Computed effective hole mass, band gap and effective electron mass for a set of crystals of three elements

The table below gives the effective hole mass, band gap and effective electron mass of 6 crystals of three elements, as calculated with PBEsol+D3 in SIESTA 5.4.2. These calculations start from structures that had been relaxed with PBE+D3(BJ). It should be understood that the mean atomic mass follows from the formula and is not a calculated result.

\begin{tabular}{lrrrr}
\hline
crystal & hole mass (mₑ) & band gap (eV) & mean atomic mass (u) & electron mass (mₑ) \\
\hline
In2SeS (P-3m1) & 0.2 & 0.49 & 85 & 0.089 \\
Ga4Se3S (P-6m2) & 0.2 & 0.80 & 68 & 0.152 \\
GaIn3S4 (P3m1) & 0.3 & 0.79 & 68 & 0.146 \\
Ga8TeSe7 (P3m1) & 0.3 & 0.54 & 77 & 0.090 \\
Sn3Se2S4 (P-1) & 0.7 & 0.77 & 71 & 0.337 \\
Mg3H4O5 (P-3m1) & 1.2 & 3.98 & 13 & 0.411 \\
\hline
\end{tabular}

At the upper end of the range in band gap stands Mg3H4O5, with 3.98 eV. At the lower end stands In2SeS, with 0.49 eV. Taken as a whole, the table shows a lower mean atomic mass for crystals whose band gap is larger.